Calculated densities of states near the Fermi level for 11 crystals of three elements follow. Method: LDA, program: FLEUR MaX-R8.1. All structures were relaxed with PBE before these calculations. Unlike the other columns, mean atomic mass is fixed by the formula.

| crystal | mean atomic mass (u) | DOS within 0.2 eV of the Fermi level (states/eV per atom) |
|---|---|---|
| InB3P4 (R3m) | 33.89 | 0.20 |
| Cd2AsI (R-3m) | 106.66 | 0.26 |
| BaRu2P2 (I4/mmm) | 80.28 | 0.34 |
| NiSiGe (half-Heusler) | 53.14 | 0.34 |
| Hf3NbN4 (R-3m) | 85.55 | 0.35 |
| In2Ag3Sn2 (C2/m) | 112.95 | 0.35 |
| Y2Al5In (I4/mmm) | 53.44 | 0.38 |
| Zn4Ni3Pt (R3) | 79.08 | 0.49 |
| TiMoN2 (P4/mmm) | 42.96 | 0.60 |
| ZrMoN2 (P4/mmm) | 53.80 | 0.66 |
| MnCrSe2 (Imm2) | 66.22 | 0.67 |

MnCrSe2 has the highest density of states near the Fermi level, 0.67 states/eV per atom. InB3P4 has the lowest, 0.20 states/eV per atom. Sorting by density of states near the Fermi level gives no recognisable pattern in mean atomic mass. The 3 crystals that contain nitrogen have a mean density of states near the Fermi level of 0.54 states/eV per atom. The others average 0.38 states/eV per atom.